**Point defects in crystals that contain nitrogen: maximum shift of a host atom, defect formation energy and outward shift of the neighbours**

The table lists the maximum shift of a host atom, defect formation energy and outward shift of the neighbours of 11 point defects in crystals that contain nitrogen, calculated with SevenNet-l3i5 in SevenNet.

| crystal | crystal structure | defect | max. shift of a host atom (Å) | defect formation energy (eV) | mean outward shift of neighbours (Å) |
|---|---|---|---|---|---|
| HfTiN | Cmmm | Ti-on-Hf antisite, cell of 24 atoms | 0.1 | 0.0 | −0.07 |
| Ti2AlN | P6_3/mmc | Al-on-Ti antisite, cell of 32 atoms | 0.0 | 1.6 | −0.01 |
| VWN2 | P6_3/mmc | W vacancy, cell of 31 atoms | 0.3 | 1.4 | −0.01 |
| Zr2Hf2CN3 | P-3m1 | N-on-C antisite, cell of 32 atoms | 0.0 | −1.9 | 0.01 |
| TaNbN2 | Imm2 | N vacancy, cell of 31 atoms | 0.1 | 3.7 | 0.03 |
| ZrTi7N4 | Amm2 | N vacancy (site 2 of 3), cell of 23 atoms | 0.1 | 4.5 | 0.04 |
| Ti2N | I4_1/amd | N vacancy, cell of 29 atoms | 0.1 | 4.9 | 0.04 |
| Ta2WMoN4 | P3m1 | Ta vacancy (site 2 of 2), cell of 31 atoms | 0.2 | 1.3 | 0.05 |
| Si3Ge3N8 | P-6 | Ge vacancy, cell of 27 atoms | 0.1 | 8.7 | 0.09 |
| In2CN | R-3m | C vacancy, cell of 27 atoms | 0.1 | −4.1 | 0.12 |
| HfMoCN | P3m1 | Mo vacancy, cell of 35 atoms | 0.5 | 3.5 | 0.13 |

No consistent trend connects the defect formation energy with the outward shift of the neighbours in this table.

The defects considered are neutral. Defect energies are given for atoms exchanged with the pure elements.